The following table holds calculated band gap, formation energy and volume per atom for 6 crystals of space group P2_1/m. CP2K 2026.2 was used with PBE+D3 for all of them.

| crystal | band gap (eV) | formation energy (eV/atom) | volume per atom (Å³) |
|---|---|---|---|
| InBiSe3 | 0.403 | -0.46 | 27.5 |
| SnSeS | 0.636 | -0.37 | 25.0 |
| ZnSn2O3 | 0.805 | -1.12 | 17.7 |
| BiSbSe2Br2 | 1.247 | -0.60 | 30.6 |
| BiSbSe2Cl2 | 1.378 | -0.63 | 28.4 |
| Li2H4BrClO2 | 5.014 | -1.40 | 11.7 |

The band gap ranges from 0.403 eV for InBiSe3 to 5.014 eV for Li2H4BrClO2. As a rule, a larger band gap goes with a lower formation energy in this table. The tendency does not hold for SnSeS and InBiSe3. The band gap of SnSeS is 0.636 eV, that of InBiSe3 is 0.403 eV. The formation energy of SnSeS is -0.37 eV/atom, that of InBiSe3 is -0.46 eV/atom, so it is higher for SnSeS.